# Comparing band gap and volume per atom across crystals of space group P4/nbm

To get a feel for how such data can be read, we start from a table of 13 crystals of space group P4/nbm. Their band gap and volume per atom were calculated with PBEsol in VASP. The mean atomic mass is listed only for comparison, since it can be found from the formula without any calculation.

\begin{tabular}{lrrr}
\hline
crystal & mean atomic mass (u) & band gap (eV) & volume per atom (Å³) \\
\hline
ZrSiO4 & 31 & 3.446 & 9.682 \\
HfTiO4 & 48 & 2.962 & 10.225 \\
ZrGeO4 & 38 & 3.575 & 10.263 \\
ZrTiO4 & 34 & 2.932 & 10.421 \\
ZrHfO4 & 56 & 3.797 & 10.840 \\
YTaO4 & 56 & 4.115 & 11.913 \\
Na2CaV4O12 & 25 & 2.822 & 13.987 \\
ZrHfS4 & 66 & 0.708 & 19.871 \\
Cd4Pt & 129 & 0.000 & 20.871 \\
ZrHfSe4 & 98 & 0.259 & 23.120 \\
NiBi4 & 179 & 0.000 & 26.389 \\
LaIn6 & 118 & 0.000 & 26.420 \\
AuBi4 & 207 & 0.000 & 28.630 \\
\hline
\end{tabular}

The series ZrHfO4 3.797 eV, ZrHfS4 0.708 eV, ZrHfSe4 0.259 eV, in which a single element moves down its group, shows a band gap that decreases step by step. There is a clear inverse trend between the band gap and the volume per atom. On the whole, the crystals with a larger band gap show a smaller volume per atom. We should not expect the rule to hold for every pair. For YTaO4 and HfTiO4, the band gap values are 4.115 eV and 2.962 eV, so YTaO4 has the larger one, but the volume per atom values are 11.913 Å³ and 10.225 Å³, and the volume per atom of YTaO4 is larger. The mean band gap is 3.378 eV for the 7 crystals that contain oxygen and 0.161 eV for the crystals that remain.